### Table of change in volume per atom and distance to the site's neighbours for point defects in crystals that contain nickel

Below are 9 point defects in crystals that contain nickel. For each one the change in volume per atom and distance to the site's neighbours were calculated with PET-OMat-S+D3(BJ), using UPET.

```
crystal    crystal structure                                              defect  change in volume (%)  mean distance to neighbours (Å)
NiCu2               fluorite                          Pt-doped, cell of 24 atoms                  2.64                             2.46
NiPS3                   C2/m                          Cl-doped, cell of 30 atoms                  2.06                             2.03
NiIBr                    R3m                          Cl-doped, cell of 24 atoms                 -0.81                             2.47
NiO2               CdI2 type                          Cu-doped, cell of 27 atoms                  0.07                             1.92
CsNiCl3             P6_3/mmc                                              25% Cu                  0.79                             2.47
NiCl2                   R-3m  12.5% Se, −4.5% biaxial strain in the (0001) plane                 -0.15                             2.35
KNiF3       cubic perovskite                          Au-doped, cell of 30 atoms                  4.86                             2.27
Sr2NiTeO6               I4/m                          Ca-doped, cell of 30 atoms                 -1.00                             2.63
KNiPS4              P4_2/mnm                          Cs-doped, cell of 28 atoms                  4.28                             3.54
```

In this table, knowing the change in volume per atom does not tell us much about the distance to the site's neighbours. The change in volume per atom ranges from -1.00 % for Ca-doped Sr2NiTeO6 to 4.86 % for Au-doped KNiF3.